**Crystals of space group I-4: formation energy and volume per atom**

The formation energy and volume per atom of 9 crystals of space group I-4 were calculated with PBEsol in VASP and are gathered in the table that follows. The column of mean atomic masses is derived from the formulas and is independent of the calculations.

| crystal | mean atomic mass (u) | formation energy (eV/atom) | volume per atom (Å³) |
|---|---|---|---|
| NaLi3H8N4 | 6.7 | -0.54 | 8.8 |
| Zr2NbSiO8 | 36.0 | -3.10 | 10.5 |
| MgSi2GeN4 | 26.1 | -0.77 | 11.4 |
| Cr2AgBiO8 | 45.7 | -1.51 | 12.2 |
| AlGa4P5 | 46.1 | -0.44 | 20.2 |
| InAgAuBSe4 | 93.3 | -0.15 | 22.7 |
| SiSnPb2As4 | 107.6 | 0.09 | 26.3 |
| Li2GePbTe4 | 100.5 | -0.36 | 34.0 |
| Li2SnPbTe4 | 106.3 | -0.41 | 35.5 |

Crystals with a higher formation energy tend to have a higher mean atomic mass as well, though the trend is not strict. Compare NaLi3H8N4 with Zr2NbSiO8. The former has the higher formation energy, -0.54 eV/atom against -3.10 eV/atom, but its mean atomic mass is lower, 6.7 u against 36.0 u. Another departure from the trend appears with InAgAuBSe4 and Li2SnPbTe4. Although the formation energy of InAgAuBSe4 is higher (-0.15 eV/atom compared with -0.41 eV/atom for Li2SnPbTe4), its mean atomic mass (93.3 u) is lower than that of Li2SnPbTe4 (106.3 u). Averaged over the 3 crystals that contain lead, the formation energy is -0.23 eV/atom, against -1.08 eV/atom for the rest. At 0.09 eV/atom, the formation energy of SiSnPb2As4 is the highest listed, whereas that of Zr2NbSiO8, at -3.10 eV/atom, is the lowest.